Computed density of states near the Fermi level and net spin moment per atom of selected crystals that contain oxygen

This table reports calculated density of states near the Fermi level and net spin moment per atom for 7 crystals that contain oxygen. The calculations used PBE+U in VASP 6.6.1. The calculations used structures previously relaxed with PBEsol.

| crystal | structure | DOS within 0.2 eV of the Fermi level (states/eV per atom) | net moment per atom (μB) |
|---|---|---|---|
| BiFeO3 | cubic perovskite | 0.1 | 0.993 |
| LaYCo2O6 | P-3m1 | 0.3 | 0.803 |
| TiVO4 | Cmmm | 0.4 | 0.167 |
| TiNbO4 | P4/mmm | 0.5 | 0.167 |
| HfVO4 | I-4m2 | 0.6 | 0.167 |
| VO2 | rutile | 0.6 | 0.333 |
| TiNbO4 | I-4m2 | 0.6 | 0.000 |

Across the table, density of states near the Fermi level and net spin moment per atom tend to run in opposite directions: crystals with a higher density of states near the Fermi level mostly have a smaller net spin moment per atom. The tendency does not hold for VO2 relative to TiVO4: with 0.6 states/eV per atom against 0.4 states/eV per atom, VO2 has the higher density of states near the Fermi level, but its net spin moment per atom of 0.333 μB is larger than that of TiVO4, 0.167 μB.